## Computed shear modulus and volume per atom for crystals that contain silicon

The table that follows gathers 13 crystals that contain silicon together with their shear modulus and volume per atom. The values are not measured but calculated, with SevenNet-0 as implemented in SevenNet 0.13.0. The mean atomic mass in the table is not a result of the calculations. It follows directly from the chemical formula.

| crystal | shear modulus (GPa) | mean atomic mass (u) | volume per atom (Å³) |
|---|---|---|---|
| Si2N2O (Cmc2_1) | 89 | 20.0 | 12.2 |
| Si6GeSnO16 (C2/m) | 160 | 25.7 | 8.8 |
| Si3GeC2 (C2) | 50 | 30.2 | 13.3 |
| Si2PbN4 (I-42d) | 56 | 45.6 | 12.2 |
| Ni4Si3Ge (R3) | 24 | 49.0 | 11.8 |
| ZrNbSi4 (Amm2) | 53 | 49.4 | 16.1 |
| AlNi12Si2Ge (I4/mmm) | 53 | 53.8 | 11.0 |
| WMoSi4 (P2) | 41 | 65.4 | 13.6 |
| CoNiPd2Si2Ge2 (Pm) | 29 | 66.5 | 14.1 |
| CoPdPt2Si4 (Pm) | 36 | 83.5 | 14.4 |
| Cu2HgSiTe3S (Cm) | 12 | 96.3 | 26.5 |
| MgAg2SiTe4 (Aem2) | 8 | 97.3 | 32.3 |
| ZrHfRe2Si2 (Pm) | 51 | 116.4 | 16.1 |

The highest shear modulus in the table belongs to Si6GeSnO16 and the lowest to MgAg2SiTe4. A higher shear modulus goes, in most cases, with a lower mean atomic mass. A counterexample: ZrHfRe2Si2 (shear modulus 51 GPa, mean atomic mass 116.4 u) and Ni4Si3Ge (shear modulus 24 GPa, mean atomic mass 49.0 u). The shear modulus of ZrHfRe2Si2 is higher, yet its mean atomic mass is higher.